The table lists the density of states near the Fermi level, change in volume per atom and distance to the site's neighbours of 12 point defects in crystals that contain nickel, calculated with r2SCAN in the unnamed plane-wave code.

```
crystal       crystal structure                                                                defect  DOS within 0.4 eV of the Fermi level (states/eV per atom)  change in volume (%)  mean distance to neighbours (Å)
Ni4W                       I4/m                                                                25% Mo                                                      0.976                 -0.06                            2.526
InNi3                Cu3Au type                                            Au-doped, cell of 32 atoms                                                      0.749                  1.86                            2.700
NiTe                  NiAs type  Co-doped, +0.5% biaxial strain in the (0001) plane, cell of 32 atoms                                                      0.625                 -0.14                            2.638
ThNi2Ge2                 I4/mmm                      25% Sb, +0.75% biaxial strain in the (001) plane                                                      0.487                  3.11                            2.583
In2Ni3Se2                  R-3m                                            Pt-doped, cell of 28 atoms                                                      0.477                  1.54                            2.426
Sc5Co4Ni                 P4/mmm                                            Ru-doped, cell of 40 atoms                                                      0.450                  0.26                            2.735
Ti2Al9Ni2Cu2               P3m1                                                                25% Co                                                      0.432                 -0.13                            2.602
Al5Ni3                     C2/m                                            Ga-doped, cell of 32 atoms                                                      0.375                  0.00                            2.645
NiPdSiGe                   P2_1                                            Cu-doped, cell of 32 atoms                                                      0.335                  0.94                            2.578
Ni6Pt2Si7Ge                  Pm                                                              16.7% Al                                                      0.315                  7.15                            2.740
NiIr2RuSi8                 Cmmm                                            Ga-doped, cell of 24 atoms                                                      0.259                  1.52                            2.588
Co3NiSi8                   Cmmm                                                              3.12% Ge                                                      0.243                  0.46                            2.345
```

No clear relation between the change in volume per atom and the distance to the site's neighbours is apparent in this table. The distance to the site's neighbours ranges from 2.345 Å for Co3NiSi8 with 3.12% Ge to 2.740 Å for Ni6Pt2Si7Ge with 16.7% Al.